I ran 9 films with (110) faces that contain oxygen through GPAW 26.7.0 at the PBEsol level. The table gives their band gap, electron affinity and ionisation energy. Before these runs, the structures were relaxed with a different method, PBE.

```json
[
  {"crystal": "BaO(110)", "crystal structure": "rock salt", "film": "11.9 Å", "band gap (eV)": 1.68, "electron affinity (eV)": 1.1, "ionisation energy (eV)": 2.752},
  {"crystal": "MgO(110)", "crystal structure": "rock salt", "film": "7.5 Å", "band gap (eV)": 1.83, "electron affinity (eV)": 2.9, "ionisation energy (eV)": 4.727},
  {"crystal": "ZnBeO2(110)", "crystal structure": "I-42d", "film": "6.1 Å", "band gap (eV)": 2.58, "electron affinity (eV)": 3.7, "ionisation energy (eV)": 6.311},
  {"crystal": "CaV2O6(110)", "crystal structure": "C2/m", "film": "6.9 Å", "band gap (eV)": 2.74, "electron affinity (eV)": 4.7, "ionisation energy (eV)": 7.412},
  {"crystal": "CdO(110)", "crystal structure": "zinc blende", "film": "7.3 Å", "band gap (eV)": 0.67, "electron affinity (eV)": 5.1, "ionisation energy (eV)": 5.780},
  {"crystal": "SnO2(110)", "crystal structure": "–", "film": "7 Å, Sn at the surface", "band gap (eV)": 1.46, "electron affinity (eV)": 5.3, "ionisation energy (eV)": 6.811},
  {"crystal": "In2Ge2O7(110)", "crystal structure": "C2/m", "film": "16.0 Å", "band gap (eV)": 1.45, "electron affinity (eV)": 6.0, "ionisation energy (eV)": 7.413},
  {"crystal": "AgIO4(110)", "crystal structure": "I-42m", "film": "14.7 Å", "band gap (eV)": 0.33, "electron affinity (eV)": 6.4, "ionisation energy (eV)": 6.734},
  {"crystal": "GeO2(110)", "crystal structure": "rutile", "film": "12.7 Å", "band gap (eV)": 1.12, "electron affinity (eV)": 6.7, "ionisation energy (eV)": 7.847}
]
```

For band gap, CaV2O6(110) is at the top with 2.74 eV. AgIO4(110) is at the bottom with 0.33 eV. Crystals with a larger band gap mostly have a smaller electron affinity. It's a tendency, not a rule. The trend breaks for CaV2O6(110) and BaO(110). Their band gaps are 2.74 eV and 1.68 eV, their electron affinities 4.7 eV and 1.1 eV. So CaV2O6(110) has the larger band gap but a larger electron affinity. Likewise for In2Ge2O7(110) and CdO(110). For In2Ge2O7(110) the band gap is 1.45 eV, for CdO(110) it is 0.67 eV. So In2Ge2O7(110) has the larger band gap. But the electron affinity of In2Ge2O7(110) (6.0 eV) is larger than that of CdO(110) (5.1 eV).